The table lists the basal-plane Drude plasma energy and Young's modulus of 18 crystals that contain hafnium, calculated with PBEsol in the unnamed plane-wave code.

| crystal | basal-plane Drude plasma energy (eV) | Young's modulus (GPa) |
|---|---|---|
| ZrHfC (R3m) | 4.23 | 191.81 |
| HfMoN (P3m1) | 4.47 | 325.15 |
| HfVN2 (R3m) | 3.58 | 188.77 |
| HfWN (P3m1) | 4.89 | 352.41 |
| HfNbWC3 (P3m1) | 4.65 | 510.23 |
| HfNbSi2 (P4/mmm) | 4.25 | 140.55 |
| HfMoSi (P3m1) | 4.55 | 122.09 |
| HfMoSi4 (P4/mmm) | 5.37 | 321.13 |
| HfTiPC (P4/mmm) | 4.93 | 296.50 |
| HfRu2Si2 (I4/mmm) | 4.55 | 221.15 |
| Zr2Hf2C (P4/mmm) | 3.89 | 166.59 |
| HfTi2N3 (I4/mmm) | 7.77 | 449.01 |
| Hf2TiC2N (P3m1) | 5.35 | 468.90 |
| Hf2TiCN2 (P3m1) | 6.51 | 444.46 |
| HfTaN (P4/nmm) | 6.28 | 225.51 |
| HfTiGe2 (P4/mmm) | 2.48 | 109.22 |
| HfTiAsC (P3m1) | 4.39 | 76.55 |
| HfTiC (R3m) | 4.01 | 206.48 |

Of the crystals in the table, HfTi2N3 has the highest basal-plane Drude plasma energy (7.77 eV) and HfTiGe2 the lowest basal-plane Drude plasma energy (2.48 eV). Crystals with a higher basal-plane Drude plasma energy tend to have a higher Young's modulus, although not without exception. An exception is HfMoSi: its basal-plane Drude plasma energy is higher than that of HfTiC (4.55 eV against 4.01 eV), yet its Young's modulus is lower (122.09 GPa against 206.48 GPa). HfMoN and HfMoSi have nearly the same basal-plane Drude plasma energy (4.47 eV and 4.55 eV) but clearly different values of Young's modulus (325.15 GPa and 122.09 GPa). The 7 crystals that contain nitrogen have a mean basal-plane Drude plasma energy of 5.55 eV, compared with 4.30 eV for the others.